This section reports calculated values of the degree of spin polarisation near the Fermi level and density for 15 crystals that contain palladium. All calculations were carried out in VASP at the PBEsol level.

```json
[
  {"crystal": "Ni3Pd2Pt3", "structure": "Pmmm", "degree of spin polarisation (%)": 42.88, "density (g/cm³)": 15.249},
  {"crystal": "NiPd2Pt", "structure": "Pmm2", "degree of spin polarisation (%)": 43.81, "density (g/cm³)": 14.084},
  {"crystal": "FePd2Pt", "structure": "F-43m", "degree of spin polarisation (%)": 17.61, "density (g/cm³)": 13.508},
  {"crystal": "MnCoPdPt", "structure": "Pmmm", "degree of spin polarisation (%)": 18.33, "density (g/cm³)": 13.022},
  {"crystal": "Fe3Pd4Pt", "structure": "P4/mmm", "degree of spin polarisation (%)": 53.81, "density (g/cm³)": 11.965},
  {"crystal": "FeNi4Pd2Pt", "structure": "P4mm", "degree of spin polarisation (%)": 52.03, "density (g/cm³)": 11.829},
  {"crystal": "Fe2Ni4PdPt", "structure": "Amm2", "degree of spin polarisation (%)": 61.65, "density (g/cm³)": 11.311},
  {"crystal": "CoPd", "structure": "WC type", "degree of spin polarisation (%)": 73.70, "density (g/cm³)": 10.767},
  {"crystal": "Co3Pd2", "structure": "P-3m1", "degree of spin polarisation (%)": 41.44, "density (g/cm³)": 10.591},
  {"crystal": "CoAgPdSn", "structure": "Pm", "degree of spin polarisation (%)": 54.62, "density (g/cm³)": 10.554},
  {"crystal": "FeCo2Pd2", "structure": "R3m", "degree of spin polarisation (%)": 60.20, "density (g/cm³)": 10.301},
  {"crystal": "MnCoNiPd", "structure": "Pmm2", "degree of spin polarisation (%)": 40.68, "density (g/cm³)": 9.496},
  {"crystal": "Mn3FeNiPd3", "structure": "Imm2", "degree of spin polarisation (%)": 61.34, "density (g/cm³)": 9.232},
  {"crystal": "Co3Pd3Si2Ge", "structure": "P-6", "degree of spin polarisation (%)": 45.20, "density (g/cm³)": 9.197},
  {"crystal": "V2NiPdSi2", "structure": "R3m", "degree of spin polarisation (%)": 20.08, "density (g/cm³)": 6.152}
]
```

Within this set, the degree of spin polarisation near the Fermi level shows no evident dependence on the density. A comparison of group means shows that the 7 crystals that contain platinum average 12.995 g/cm³ in density, and the others 9.536 g/cm³.